For 11 crystals of three elements, bulk modulus and volume per atom were computed at the r2SCAN level using the unnamed code and are summarized in the table.

| crystal | bulk modulus (GPa) | volume per atom (Å³) |
|---|---|---|
| Zr3HfN4 (P4/mmm) | 267.4 | 11.94 |
| Nb2CuRu (I4/mmm) | 210.7 | 15.22 |
| SrNbO3 (cubic perovskite) | 190.3 | 13.17 |
| VMoGe4 (Cmme) | 160.9 | 14.77 |
| NaTaO3 (R3c) | 143.7 | 11.83 |
| GePbC2 (P3m1) | 131.4 | 15.02 |
| Al2AsP (P3m1) | 82.8 | 21.69 |
| LaSnO (P4/nmm) | 66.0 | 23.45 |
| BaHfZn2 (P4/mmm) | 56.3 | 23.49 |
| Sn3PbSe4 (Pm-3m) | 53.8 | 27.77 |
| GaInTe3 (R32) | 50.0 | 30.35 |

The bulk modulus ranges from 50.0 GPa for GaInTe3 to 267.4 GPa for Zr3HfN4. The data show a general trend of bulk modulus falling with increasing volume per atom. Compared with NaTaO3, Nb2CuRu has a larger volume per atom (15.22 Å³ against 11.83 Å³), while its bulk modulus is higher (210.7 GPa against 143.7 GPa). For Zr3HfN4 and NaTaO3, volume per atom agrees closely (11.94 Å³ against 11.83 Å³), but bulk modulus does not (267.4 GPa against 143.7 GPa).